**Crystals of four elements and their calculated maximum zone-centre phonon frequency without LO shift, mean nearest-neighbour distance and formation energy**

Calculations with r2SCAN, carried out in VASP, provide the maximum zone-centre phonon frequency without LO shift, mean nearest-neighbour distance and formation energy of the 6 crystals of four elements listed in the table below. These results do not indicate whether all of the crystals can be made. Some of them remain purely theoretical.

| crystal | structure | max. phonon at Γ, no LO shift (cm⁻¹) | mean nearest-neighbour distance (Å) | formation energy (eV/atom) |
|---|---|---|---|---|
| Cd2Ag3BiO6 | C2/m | 573.0 | 2.12 | -0.8274 |
| GaInAg2S4 | I-4 | 342.4 | 2.38 | -0.6087 |
| GeSnSeS | R3m | 234.9 | 2.67 | -0.2801 |
| YSc2GaN4 | Pmmm | 623.7 | 2.21 | -1.5789 |
| AlInBiP | Pmm2 | 350.0 | 2.56 | -0.1754 |
| Cd4TeSeS2 | P3m1 | 287.3 | 2.61 | -0.6944 |

Among these crystals, the formation energy is highest for AlInBiP (-0.1754 eV/atom) and lowest for YSc2GaN4 (-1.5789 eV/atom). In most cases, a higher formation energy is accompanied by a larger mean nearest-neighbour distance. The tendency does not hold for Cd2Ag3BiO6 and YSc2GaN4. The formation energy is -0.8274 eV/atom for Cd2Ag3BiO6 and -1.5789 eV/atom for YSc2GaN4, but the mean nearest-neighbour distance of Cd2Ag3BiO6, 2.12 Å, is smaller than the 2.21 Å of YSc2GaN4.